Table of effective electron mass and mean nearest-neighbour distance: crystals of 5 elements

For 13 crystals of 5 elements, the effective electron mass and mean nearest-neighbour distance were calculated with PBEsol, using the unnamed code. The values are collected below. Mean atomic masses are given for comparison. They follow from the formula and are not an output of the calculations.

```
crystal,structure,mean atomic mass (u),electron mass (mₑ),mean nearest-neighbour distance (Å)
ScAlGa4In2S12,P1,48,0.21,2.3614
Ba3SrZr2Pb2O12,I4mm,64,0.22,2.2435
Y2BiSb3Br2O8,I4mm,65,0.24,2.3151
BaSrHfPbO6,Pmm2,71,0.29,2.2135
Lu2Sc2Ga2InN7,Imm2,57,0.33,2.1924
ZrSiGeSnO8,P-1,37,0.34,1.8583
Al3AgAsPTe2,I2_12_12_1,69,0.38,2.5054
YScGaInN4,R-3m,47,0.40,2.2507
YSc2Ga2InN6,Cm,43,0.43,2.1818
Li4Mg2SiGeO8,Pm,19,0.47,1.7973
Si3GeAs4SeO,P1,55,0.55,2.1394
HfTiSiGeO8,Pm,38,0.95,1.8813
ZrHfSi3GeN8,Pm,38,1.02,1.8076
```

As a tendency, the crystals with the larger mean nearest-neighbour distances are those with the smaller effective electron masses, with some exceptions. One case against the tendency: Al3AgAsPTe2 has a mean nearest-neighbour distance of 2.5054 Å and Ba3SrZr2Pb2O12 one of 2.2435 Å, but the effective electron mass of Al3AgAsPTe2 (0.38 mₑ) is larger than that of Ba3SrZr2Pb2O12 (0.22 mₑ).

ZrSiGeSnO8 and HfTiSiGeO8 have nearly the same mean nearest-neighbour distance, 1.8583 Å and 1.8813 Å, yet their effective electron masses clearly differ: 0.34 mₑ and 0.95 mₑ. The mean effective electron mass is 0.75 mₑ for the 3 crystals that contain hafnium and 0.36 mₑ for those that do not.